# Point defects in crystals that contain ruthenium: calculated maximum shift of a host atom, outward shift of the neighbours and defect formation energy

For 12 point defects in crystals that contain ruthenium, we calculated the maximum shift of a host atom, outward shift of the neighbours and defect formation energy using MACE-MPA-0 as implemented in MACE, and the results are collected here.

| crystal | crystal structure | defect | max. shift of a host atom (Å) | mean outward shift of neighbours (Å) | defect formation energy (eV) |
|---|---|---|---|---|---|
| RuTe2 | Pa-3 | Ru-on-Te antisite, cell of 24 atoms | 0.253 | -0.086 | 4.8 |
| Ni3RuSi8 | Pm-3m | Ni vacancy, cell of 23 atoms | 0.273 | -0.056 | 2.2 |
| YRu3B2 | P6/mmm | Ru-on-Y antisite, cell of 36 atoms | 0.181 | -0.035 | 3.5 |
| Ga2RhRu | Heusler | Ru vacancy, cell of 31 atoms | 0.028 | -0.028 | 0.5 |
| Al2NiRu | P4/mmm | Ru vacancy, cell of 31 atoms | 0.052 | -0.027 | 1.9 |
| Sr2HfRuO6 | I4/m | O vacancy (6-fold site), cell of 29 atoms | 0.140 | -0.010 | 4.6 |
| TiNbRu2 | Heusler | Nb vacancy, cell of 31 atoms | 0.108 | 0.016 | 1.6 |
| TiTaRu2 | P4/mmm | Ta-on-Ru antisite, cell of 32 atoms | 0.054 | 0.021 | 0.9 |
| Al3NiRu | I4mm | Al-on-Ni antisite, cell of 25 atoms | 0.169 | 0.031 | 1.6 |
| Al4CuIrRu2 | Pmmm | Al-on-Ir antisite, cell of 32 atoms | 0.103 | 0.097 | 1.8 |
| RuAs2 | Pnnm | As-on-Ru antisite, cell of 24 atoms | 0.169 | 0.136 | 3.2 |
| Sr2LaRuO6 | R-3 | Sr vacancy, cell of 29 atoms | 0.237 | 0.205 | 5.8 |

The defect formation energy ranges from 0.5 eV for the Ru vacancy in Ga2RhRu to 5.8 eV for the Sr vacancy in Sr2LaRuO6. Crystals with a higher defect formation energy tend to have a larger maximum shift of a host atom as well. An exception appears for the O vacancy in Sr2HfRuO6 and the Ni vacancy in Ni3RuSi8, where the O vacancy in Sr2HfRuO6 has the higher defect formation energy (4.6 eV against 2.2 eV) but a smaller maximum shift of a host atom (0.140 Å against 0.273 Å). The defects carry no charge, and their energies are taken relative to the pure elements as the source and sink of atoms.